Listed here are 6 crystals of space group I4/mmm with their volume per atom, Young's modulus and bulk modulus. These are calculated values, obtained with PBEsol in VASP, not measurements.

\begin{tabular}{lrrr}
\hline
crystal & volume per atom (Å³) & Young's modulus (GPa) & bulk modulus (GPa) \\
\hline
KCuO & 19.358 & 39 & 34.50 \\
Hf2Hg & 20.939 & 131 & 126.06 \\
Zr2Pd & 19.420 & 139 & 135.28 \\
InNi2Cu & 12.773 & 161 & 164.98 \\
V3Pd2 & 13.599 & 168 & 200.74 \\
Cr2Tl & 14.619 & 187 & 168.61 \\
\hline
\end{tabular}

The volume per atom and the bulk modulus tend to run in opposite directions here. Where the volume per atom is larger, the bulk modulus is mostly lower. Compare Hf2Hg with KCuO: the volume per atom of Hf2Hg is larger (20.939 Å³ against 19.358 Å³), while its bulk modulus is higher (126.06 GPa against 34.50 GPa). This runs against the tendency. Among these crystals the volume per atom is largest for Hf2Hg and smallest for InNi2Cu, with values of 20.939 Å³ and 12.773 Å³.